The table lists the distance to the site's neighbours and change in volume per atom of 19 point defects in crystals that contain oxygen, calculated with r2SCAN in the unnamed plane-wave code.

```
crystal	crystal structure	defect	mean distance to neighbours (Å)	change in volume (%)
CsOs2O6	Fd-3m	C-doped, cell of 36 atoms	1.7973	0.818
LiTaO3	R3c	Al-doped, cell of 40 atoms	1.9422	0.293
Sr2TaAlO6	Fm-3m	Ga-doped, cell of 40 atoms	1.9505	1.056
Ga2O3	C2/m	8.33% Ni	1.9746	-0.664
LuScSi2O7	C2	Sb-doped, cell of 44 atoms	2.0196	2.526
K2TaSbO6	P4/mmm	8.33% N	2.0384	1.486
Mg2ZnCdO4	Amm2	In-doped, cell of 32 atoms	2.0771	0.390
CoPtO2	R-3m	Ag-doped, cell of 28 atoms	2.0997	1.003
In2Si2O7	C2/m	Zn-doped, cell of 33 atoms	2.1216	-1.127
Y2Si2O7	C2/m	25% Sc	2.1420	-3.327
Ag5Pb2O6	P-31m	16.7% N	2.1631	-1.661
MgZnO2	C2/m	Au-doped, cell of 24 atoms	2.2933	4.151
ZrO2	Pca2_1	25% Cd	2.3284	4.498
CaWO4	I4_1/a	25% Mg	2.3407	-4.132
Y2Sc4O9	R3	11.1% N	2.3565	0.800
TiO2	rutile	12.5% La	2.3774	15.787
ZrHfCO	R3m	F-doped, cell of 28 atoms	2.4793	1.065
PbTiO3	P4mm	Sn-doped, cell of 40 atoms	2.6111	0.451
La2Zn2SbAsO2	P4mm	25% Ga	2.8266	1.377
```

Values of distance to the site's neighbours range from 1.7973 Å for C-doped CsOs2O6 to 2.8266 Å for La2Zn2SbAsO2 with 25% Ga. No clear link between the distance to the site's neighbours and the change in volume per atom appears in these data. ZrO2 with 25% Cd and CaWO4 with 25% Mg have nearly the same distance to the site's neighbours (2.3284 Å and 2.3407 Å) but clearly different change in volume per atom: 4.498 % against -4.132 %.